### Calculated values of Sommerfeld coefficients for crystals that contain tantalum

Using PBEsol+DMFT in w2dynamics, we calculated the Sommerfeld coefficients of 16 crystals that contain tantalum, which the table below summarizes. Prior to these calculations, the structures were relaxed with PBEsol. DMFT describes the paramagnet at 600 K. The mean atomic mass is not a calculated result but follows directly from the chemical formula.

| crystal | Sommerfeld coefficient γ (mJ/(K²·mol of atoms)) | mean atomic mass (u) |
|---|---|---|
| TiTaSiC3 (Imm2) | 0.6 | 49 |
| TaNbVN3 (Amm2) | 0.2 | 61 |
| TiTaWC3 (Imm2) | 0.8 | 75 |
| TaNbFe6 (P4/mmm) | 9.8 | 76 |
| ZrTaV4 (F-43m) | 6.0 | 79 |
| ZrTaV4 (I2_12_12_1) | 4.8 | 79 |
| Ta3Nb2N5 (P-6m2) | 0.1 | 80 |
| Ta3VCN3 (P3m1) | 1.0 | 81 |
| Ta3NbFe12 (Im-3m) | 8.9 | 82 |
| TaNbCo4 (F-43m) | 5.4 | 85 |
| TaV2 (cubic Laves) | 5.6 | 94 |
| SrTaNiAs2 (I-4m2) | 2.2 | 95 |
| TaCo2 (cubic Laves) | 5.8 | 100 |
| TaPdSi (Pnma) | 1.3 | 105 |
| Ta3MoN2 (P3m1) | 1.3 | 111 |
| TaAlCoPt (P4mm) | 1.7 | 115 |

The Sommerfeld coefficient and the mean atomic mass show no clear relation in this set. TaNbFe6 has the largest Sommerfeld coefficient in the table, and Ta3Nb2N5 has the smallest Sommerfeld coefficient.